Computed maximum atomic spin moment, formation energy, volume per atom and band gap on the k-point mesh of crystals that contain vanadium

Here we have 14 crystals that contain vanadium, and the table gives their maximum atomic spin moment, formation energy, volume per atom and band gap on the k-point mesh as we calculate them with PBE+U in VASP. A gap below 0.1 eV counts as zero.

```json
[
  {"crystal": "VWO5 (Pnma)", "max. spin moment of an atom (μB)": 0.90, "formation energy (eV/atom)": -2.26, "volume per atom (Å³)": 16.76, "gap on the k-point mesh (eV)": 0.00},
  {"crystal": "V7SbO12 (C2/m)", "max. spin moment of an atom (μB)": 1.97, "formation energy (eV/atom)": -2.25, "volume per atom (Å³)": 10.99, "gap on the k-point mesh (eV)": 0.71},
  {"crystal": "K2V2Sb2O7 (P-3m1)", "max. spin moment of an atom (μB)": 1.83, "formation energy (eV/atom)": -2.09, "volume per atom (Å³)": 20.20, "gap on the k-point mesh (eV)": 1.81},
  {"crystal": "Li2La2V3O10 (I4/mmm)", "max. spin moment of an atom (μB)": 1.01, "formation energy (eV/atom)": -2.88, "volume per atom (Å³)": 11.83, "gap on the k-point mesh (eV)": 0.90},
  {"crystal": "V2Se2O11 (C2/c)", "max. spin moment of an atom (μB)": 0.00, "formation energy (eV/atom)": -1.59, "volume per atom (Å³)": 14.31, "gap on the k-point mesh (eV)": 2.15},
  {"crystal": "CaV3FeO8 (Cmc2_1)", "max. spin moment of an atom (μB)": 4.30, "formation energy (eV/atom)": -2.44, "volume per atom (Å³)": 11.73, "gap on the k-point mesh (eV)": 0.28},
  {"crystal": "V2PbO4 (Cmmm)", "max. spin moment of an atom (μB)": 1.90, "formation energy (eV/atom)": -1.99, "volume per atom (Å³)": 15.66, "gap on the k-point mesh (eV)": 0.19},
  {"crystal": "Y5V2O12 (C2/m)", "max. spin moment of an atom (μB)": 0.57, "formation energy (eV/atom)": -3.54, "volume per atom (Å³)": 12.98, "gap on the k-point mesh (eV)": 0.73},
  {"crystal": "BaScVO4 (Cmcm)", "max. spin moment of an atom (μB)": 1.79, "formation energy (eV/atom)": -2.87, "volume per atom (Å³)": 13.87, "gap on the k-point mesh (eV)": 0.91},
  {"crystal": "LuV3O9 (P2_1/m)", "max. spin moment of an atom (μB)": 0.00, "formation energy (eV/atom)": -2.64, "volume per atom (Å³)": 10.88, "gap on the k-point mesh (eV)": 1.12},
  {"crystal": "VMnCd2O6 (Cmcm)", "max. spin moment of an atom (μB)": 1.88, "formation energy (eV/atom)": -1.50, "volume per atom (Å³)": 16.09, "gap on the k-point mesh (eV)": 1.51},
  {"crystal": "CsV2CrO7 (P2/c)", "max. spin moment of an atom (μB)": 2.92, "formation energy (eV/atom)": -2.37, "volume per atom (Å³)": 14.11, "gap on the k-point mesh (eV)": 2.19},
  {"crystal": "SrCaV4O8 (Imm2)", "max. spin moment of an atom (μB)": 1.90, "formation energy (eV/atom)": -2.60, "volume per atom (Å³)": 14.81, "gap on the k-point mesh (eV)": 1.17},
  {"crystal": "Li3VCr3O8 (C2/m)", "max. spin moment of an atom (μB)": 2.92, "formation energy (eV/atom)": -2.40, "volume per atom (Å³)": 9.85, "gap on the k-point mesh (eV)": 1.76}
]
```

Sorting by formation energy doesn't sort the crystals by band gap on the k-point mesh in any clear way. Compare CaV3FeO8 and Li3VCr3O8. Their formation energy is nearly equal (-2.44 eV/atom and -2.40 eV/atom), while their band gap on the k-point mesh is clearly apart (0.28 eV and 1.76 eV).

These results leave open whether every crystal in the list can be made, and some of them exist only on paper.